Calculated density and volume per atom of crystals that contain carbon

Listed: 8 crystals that contain carbon, with their density and volume per atom from SevenNet-l3i5 calculations in SevenNet 0.13.0. Some of these crystals exist only on paper, and calculations of this kind do not show which of them can be made.

```
crystal             density (g/cm³)  volume per atom (Å³)
TiTa2NbC4 (C2/m)               10.3                11.057
Mo2Si5C7 (R3m)                  4.4                11.211
Ge2Pb5C3 (P3m1)                 8.4                24.044
CO2 (P6_422)                    2.9                 8.367
Ta2WCN2 (Pm)                   14.0                11.555
Cd3Ge3B2C2 (P-6m2)              6.4                15.501
Zr2TaVC2N2 (Pm)                 8.3                11.707
Ti3CO8 (P3m1)                   1.9                20.154
```

- Volume per atom and density appear unrelated in these data.
- For each crystal, the density in g/cm³ is 1.6605 times the mean atomic mass in u divided by the volume per atom in Å³.
- Ta2WCN2 and Zr2TaVC2N2: volume per atom 11.555 Å³ and 11.707 Å³, density 14.0 g/cm³ and 8.3 g/cm³. Almost equal in the one, clearly apart in the other.
- The density is highest for Ta2WCN2 (14.0 g/cm³) and lowest for Ti3CO8 (1.9 g/cm³).
- Average density of the 3 crystals that contain tantalum: 10.9 g/cm³. Of the others: 4.8 g/cm³.